## Work function, mean nearest-neighbour distance and density of states near the Fermi level for a set of films with (010) faces

For 9 films with (010) faces, the work function, mean nearest-neighbour distance and density of states near the Fermi level were calculated with r2SCAN using the unnamed code, and the results are collected in the table below.

```
crystal	crystal structure	film	work function (eV)	mean nearest-neighbour distance (Å)	DOS within 0.2 eV of the Fermi level (states/eV per atom)
TaW(010)	Cmmm	13.9 Å	4.87	2.75	0.824
NiSb2(010)	Pnnm	6.3 Å	4.44	2.50	0.821
ThReB4(010)	Cmmm	4.8 Å	3.26	2.04	0.773
Ti5Al2Si3(010)	–	9 Å, Al at the surface	4.26	2.49	0.717
VSn2(010)	Fddd	7.1 Å	4.18	2.67	0.684
WMo(010)	Cmmm	18.0 Å	4.66	2.70	0.584
NiPdSi2(010)	Pmc2_1	5.9 Å	4.25	2.33	0.550
HfTaNbC3(010)	Imm2	11.2 Å	3.34	2.19	0.381
Hf2TiC3(010)	Cmmm	20.3 Å	4.29	2.23	0.119
```

Of the crystals in the table, TaW(010) has the largest mean nearest-neighbour distance (2.75 Å) and ThReB4(010) the smallest (2.04 Å). A tendency can be observed for the mean nearest-neighbour distance to be larger in crystals whose work function is larger, though not without exceptions. Hf2TiC3(010) departs from this tendency: its work function is larger than that of VSn2(010) (4.29 eV against 4.18 eV), yet its mean nearest-neighbour distance is smaller (2.23 Å against 2.67 Å).